Computed maximum atomic spin moment and gap between filled and empty levels of hydrogen interstitials in crystals that contain chlorine

For 6 hydrogen interstitials in crystals that contain chlorine, the maximum atomic spin moment and gap between filled and empty levels were computed at the PBEsol level with VASP 6.6.1. The values are given in the table.

\begin{tabular}{lrrrr}
\hline
crystal & crystal structure & defect & max. spin moment of an atom (μB) & gap between filled and empty levels (eV) \\
\hline
Sr3AsCl3 & Pm-3m & H interstitial, cell of 29 atoms & 0.14 & 0.248 \\
Cs2NaAlCl6 & Fm-3m & H interstitial, cell of 31 atoms & 0.21 & 0.682 \\
LiCl & rock salt & H interstitial, cell of 33 atoms & 0.30 & 1.577 \\
Ba2BrClF2 & P4mm & H interstitial, cell of 25 atoms & 0.30 & 1.478 \\
K4NaCl5 & I4/m & H interstitial, cell of 31 atoms & 0.33 & 2.147 \\
CsCl & rock salt & H interstitial, cell of 33 atoms & 0.34 & 2.439 \\
\hline
\end{tabular}

Among these crystals, the gap between filled and empty levels was largest for the H interstitial in CsCl, with 2.439 eV, and smallest for the H interstitial in Sr3AsCl3, with 0.248 eV. Across the table, the maximum atomic spin moment and the gap between filled and empty levels mostly increased together.